**Volume per atom and density of crystals of space group F-43m**

For 10 crystals of space group F-43m, the volume per atom and density are given in the following table. The values were obtained from calculations with PBE in VASP. No calculation is needed for the mean atomic mass, since it follows from the formula of each crystal.

<table>
<tr><th>crystal</th><th>mean atomic mass (u)</th><th>volume per atom (Å³)</th><th>density (g/cm³)</th></tr>
<tr><td>Sb5O</td><td>104.1</td><td>26.6</td><td>6.49</td></tr>
<tr><td>RuReP4</td><td>68.5</td><td>13.6</td><td>8.40</td></tr>
<tr><td>B5C2</td><td>11.2</td><td>8.7</td><td>2.14</td></tr>
<tr><td>AlH5</td><td>5.3</td><td>5.0</td><td>1.76</td></tr>
<tr><td>KRu4O</td><td>76.6</td><td>16.7</td><td>7.63</td></tr>
<tr><td>AlSbSe4</td><td>77.4</td><td>23.1</td><td>5.58</td></tr>
<tr><td>Pb2Se</td><td>164.5</td><td>33.8</td><td>8.07</td></tr>
<tr><td>Ti4Se</td><td>54.1</td><td>20.9</td><td>4.31</td></tr>
<tr><td>GaIr4Ru</td><td>156.6</td><td>16.0</td><td>16.25</td></tr>
<tr><td>YTl4P</td><td>156.2</td><td>28.3</td><td>9.15</td></tr>
</table>

A higher mean atomic mass mostly goes with a higher density in this table, but not in every case. The trend does not hold everywhere. Compared with RuReP4, Sb5O has a higher mean atomic mass (104.1 u against 68.5 u), but its density is lower (6.49 g/cm³ against 8.40 g/cm³).

Density is mean atomic mass divided by volume per atom. Sb5O has the heavier atoms, but its volume per atom of 26.6 Å³ exceeds the 13.6 Å³ of RuReP4, and this makes Sb5O the less dense crystal. For the 3 crystals that contain ruthenium, the density averages 10.76 g/cm³. The remaining crystals average 5.36 g/cm³.